Calculated values only: minimum optical phonon frequency, elastic constant C13 and Poisson's ratio of 17 crystals of space group P-62m, obtained with VASP at the PBEsol level.

| crystal | min. optical phonon at Γ (cm⁻¹) | C13 (GPa) | Poisson's ratio |
|---|---|---|---|
| ZrTiSi | 163.3 | 108.59 | 0.25 |
| Rh5Mo | 156.6 | 186.69 | 0.30 |
| CaLiP | 150.0 | 28.76 | 0.18 |
| TiNbSi | 148.8 | 131.73 | 0.28 |
| Zr3Al3NiCu2 | 130.9 | 107.19 | 0.27 |
| NaCaP | 130.7 | 22.75 | 0.21 |
| NbPdSi | 121.5 | 162.30 | 0.29 |
| NbWSi | 119.0 | 179.28 | 0.28 |
| SrP | 104.9 | 29.70 | 0.26 |
| ZrPdSi | 97.7 | 137.63 | 0.30 |
| ScPdSi | 90.6 | 118.16 | 0.29 |
| Ru2Si | 89.7 | 182.89 | 0.32 |
| InPd5 | 86.0 | 130.27 | 0.37 |
| TaPdSi | 78.9 | 170.01 | 0.30 |
| NaSrSb | 77.3 | 18.93 | 0.21 |
| InAg5 | 69.7 | 74.28 | 0.39 |
| BaNaP | 66.7 | 22.50 | 0.23 |

The elastic constant C13 mostly follows the Poisson's ratio: the higher the one, the higher the other, with some exceptions. InAg5 and NbWSi go against this: InAg5 has the higher Poisson's ratio (0.39 against 0.28), yet its elastic constant C13 is lower, 74.28 GPa against 179.28 GPa. The 4 crystals that contain phosphorus have a mean elastic constant C13 of 25.93 GPa. The others average 131.38 GPa. Of all entries, Rh5Mo has the highest elastic constant C13 (186.69 GPa) and NaSrSb the lowest (18.93 GPa).